Films with (11-20) faces compared by electron affinity and minimum direct gap

Below are PBEsol values of electron affinity and minimum direct gap for 9 films with (11-20) faces, obtained with GPAW. Geometries come from an earlier relaxation with PBE.

| crystal | crystal structure | film | electron affinity (eV) | minimum direct gap (eV) |
|---|---|---|---|---|
| GaAlSb2(11-20) | P3m1 | 4.4 Å | 3.8 | 1.432 |
| Cd2TeS(11-20) | R3m | 8.9 Å | 4.3 | 1.326 |
| CaGa2As2(11-20) | R-3m | 4.0 Å | 3.1 | 1.166 |
| Sc3Al2BN6(11-20) | – | 9 Å, B at the surface | 2.9 | 1.137 |
| GeSn2Te2Se(11-20) | P3m1 | 4.3 Å | 3.8 | 1.088 |
| HgCdTe2(11-20) | – | 7 Å, Te at the surface | 4.2 | 1.001 |
| CdHgS2(11-20) | R3m | 10.5 Å | 4.9 | 0.937 |
| Hg(11-20) | P6/mmm | 5.6 Å | 3.8 | 0.727 |
| SiPbC2(11-20) | R3m | 6.8 Å | 3.6 | 0.272 |

Here the electron affinity does not follow the minimum direct gap in any evident way.